### Point defects in crystals that contain hafnium: change in volume per atom, distance to the site's neighbours and maximum gap near the Fermi level

Here, 9 point defects in crystals that contain hafnium are listed with their change in volume per atom, distance to the site's neighbours and maximum gap near the Fermi level. Each value was computed with rVV10 in the unnamed plane-wave code.

\begin{tabular}{lrrrrr}
\hline
crystal & crystal structure & defect & change in volume (\%) & mean distance to neighbours (Å) & max. gap near the Fermi level (eV) \\
\hline
HfSe2 & CdI2 type & Sb-doped, cell of 27 atoms & 1.062 & 2.8279 & 0.585 \\
HfSnSe2S2 & P3m1 & As-doped, cell of 24 atoms & 0.003 & 2.7675 & 0.373 \\
Zr2Hf3SeS9 & Cm & As-doped, cell of 30 atoms & -0.240 & 2.6959 & 0.312 \\
Hf2SnSe3S3 & P3m1 & In-doped, cell of 36 atoms & -0.720 & 2.6606 & 0.397 \\
ZrHfTiS6 & P3m1 & Se-doped, cell of 36 atoms & 0.739 & 2.6230 & 0.533 \\
HfS3 & P2\_1/m & Nb-doped, cell of 48 atoms & -0.617 & 2.6028 & 0.901 \\
Hf2PtS6 & P-3m1 & P-doped, cell of 36 atoms & -1.186 & 2.5680 & 0.424 \\
HfS2 & CdI2 type & Pt-doped, cell of 27 atoms & -1.428 & 2.4792 & 1.042 \\
ZrHfO4 & P-4m2 & 25\% Y & 2.166 & 2.3083 & 4.120 \\
\hline
\end{tabular}

Most crystals with a larger distance to the site's neighbours show a smaller maximum gap near the Fermi level. This does not have to hold for every pair. The trend does not hold for Sb-doped HfSe2 and In-doped Hf2SnSe3S3. Sb-doped HfSe2 has a distance to the site's neighbours of 2.8279 Å, while In-doped Hf2SnSe3S3 has 2.6606 Å. However, Sb-doped HfSe2 has a maximum gap near the Fermi level of 0.585 eV, which is larger than the 0.397 eV of In-doped Hf2SnSe3S3. The largest distance to the site's neighbours in the table belongs to Sb-doped HfSe2 (2.8279 Å). The smallest distance to the site's neighbours belongs to ZrHfO4 with 25% Y (2.3083 Å). The mean distance to the site's neighbours differs between two groups. It is 2.7380 Å for the 4 crystals that contain selenium. It is 2.5163 Å for the others.